Crystals that contain zirconium: densities

For 11 crystals that contain zirconium I calculated the densities with SevenNet-l3i5, using SevenNet 0.13.0, and collected the results in the table below. Unlike the other columns, the mean atomic mass is simply worked out from the formula.

<table>
<tr><th>crystal</th><th>structure</th><th>density (g/cm³)</th><th>mean atomic mass (u)</th></tr>
<tr><td>Zr2SiGeO8</td><td>Pmmm</td><td>5.131</td><td>34.3</td></tr>
<tr><td>ZrO2</td><td>P4_2/nmc</td><td>5.807</td><td>41.1</td></tr>
<tr><td>ZrTiS4</td><td>P2_12_12</td><td>3.529</td><td>44.6</td></tr>
<tr><td>Zr3HfO8</td><td>Pm-3m</td><td>7.128</td><td>48.3</td></tr>
<tr><td>BaZrO3</td><td>Imma</td><td>5.965</td><td>55.3</td></tr>
<tr><td>ZrHfCd2O6</td><td>Fm-3m</td><td>6.958</td><td>59.1</td></tr>
<tr><td>ZrHf2O6</td><td>I4/mmm</td><td>9.075</td><td>60.5</td></tr>
<tr><td>Zr2TaNb2N5</td><td>Imm2</td><td>8.971</td><td>61.9</td></tr>
<tr><td>ZrZnP</td><td>P-62m</td><td>6.285</td><td>62.5</td></tr>
<tr><td>Zr2SiGe</td><td>P2_1/m</td><td>6.383</td><td>70.8</td></tr>
<tr><td>ZrTaCN</td><td>P3m1</td><td>10.093</td><td>74.5</td></tr>
</table>

- Density and mean atomic mass broadly move in the same direction in this set: a higher density tends to come with a higher mean atomic mass.
- Zr3HfO8 and ZrZnP go against the trend. The density is higher for Zr3HfO8 (7.128 g/cm³ versus 6.285 g/cm³), but the mean atomic mass of Zr3HfO8 (48.3 u) is lower than that of ZrZnP (62.5 u).
- Why is ZrZnP less dense than Zr3HfO8 when its atoms are heavier? Each atom takes up more space, 16.520 Å³ against 11.263 Å³, and that more than makes up for the extra mass.
- In this set, ZrTaCN has the highest density, 10.093 g/cm³, and ZrTiS4 the lowest, 3.529 g/cm³.